# Table of computed mean nearest-neighbour distance and density for crystals that contain silicon

Calculations with rev-vdW-DF2 in CP2K provided the mean nearest-neighbour distance and density of the 18 crystals that contain silicon collected in the following table. Unlike the other quantities, the mean atomic mass is determined by the formula alone and was not calculated.

```
crystal        structure  mean atomic mass (u)  mean nearest-neighbour distance (Å)  density (g/cm³)
TaSiP             P4/nmm                 80.00                                2.555            8.753
Si4Sb3Br3         P2_1/m                 71.73                                2.516            3.923
SrPd2Si2          I4/mmm                 71.33                                2.654            6.351
TaNbWSi6            Fmm2                 69.58                                2.664            7.997
Si3Ge5Sn2          I-4m2                 68.48                                2.502            4.539
HfTiMo2Si4          Pmm2                 66.32                                2.581            7.011
HfTi3Si2Ge2           Pm                 65.44                                2.556            6.728
HfTiSi3Ge             C2                 63.87                                2.621            6.696
Ti3SiGe4           P-43m                 57.78                                2.483            3.897
TaNbVSi6              P2                 54.81                                2.534            6.438
Co4Si3Ge              R3                 49.08                                2.323            7.276
SiSeS               Ima2                 46.37                                2.206            2.900
SiGe2C             P-6m2                 46.34                                2.145            3.549
HfSiO4              Cmmm                 45.10                                1.853            7.365
HfSiGe4N8           C2/m                 43.51                                1.941            6.799
Si2GeC             P-4m2                 35.20                                2.088            3.796
Si6GeC5             P3m1                 25.10                                1.939            3.384
SiC          zinc blende                 20.05                                1.892            3.194
```

The mean nearest-neighbour distance ranges from 1.853 Å for HfSiO4 to 2.664 Å for TaNbWSi6. In general, the mean atomic mass tends to be higher where the mean nearest-neighbour distance is larger. HfTiSi3Ge and Si4Sb3Br3 do not follow the tendency. The mean nearest-neighbour distance is 2.621 Å for HfTiSi3Ge and 2.516 Å for Si4Sb3Br3, so larger for HfTiSi3Ge, while the mean atomic mass of HfTiSi3Ge (63.87 u) is lower than that of Si4Sb3Br3 (71.73 u). Although the mean nearest-neighbour distance of TaSiP (2.555 Å) is close to that of TaNbVSi6 (2.534 Å), the two crystals differ markedly in mean atomic mass: 80.00 u against 54.81 u.

Whether each of these crystals can be made is not settled by calculations of this type, and some have so far been described only on paper.